## Comparing crystals that contain cadmium by band gap and elastic constant C13

For 15 crystals that contain cadmium, the table gives the band gap and elastic constant C13 as calculated with PBEsol. The calculations were run in VASP. Whether each of these crystals can be made is not something these calculations show, and some exist only on paper.

| crystal | structure | band gap (eV) | C13 (GPa) |
|---|---|---|---|
| Cd2AsI | R3m | 0.0 | 10.1 |
| ZrCdAu6Se6 | R3 | 0.4 | 12.3 |
| CsCd4P3 | P4/mmm | 0.4 | 16.4 |
| Mg2CdTe2Se | P3m1 | 1.1 | 28.0 |
| Cd4HgTe5 | R3m | 0.2 | 28.3 |
| LiAlCd2Te4 | I-42m | 1.5 | 29.7 |
| AlGaCdS4 | I-4 | 2.4 | 34.6 |
| Cd4Te3Se | P4/mmm | 0.0 | 35.9 |
| Mg3Cd3Se5S | P3m1 | 1.2 | 37.5 |
| In4CdP4Se | R3m | 0.4 | 37.9 |
| Cd5Se4S | R3m | 0.5 | 38.6 |
| Be4CdTe5 | I-4m2 | 1.6 | 40.9 |
| Cd2Hg2SeS3 | P3m1 | 0.0 | 42.8 |
| BeCd3Se2S2 | P3m1 | 0.8 | 44.8 |
| CdPb3S4 | R-3m | 0.5 | 51.4 |

Knowing the elastic constant C13 of a crystal in this set says little about its band gap. Among the crystals, 6 contain sulfur. Their mean elastic constant C13 is 41.6 GPa, compared with 26.6 GPa for the remaining ones.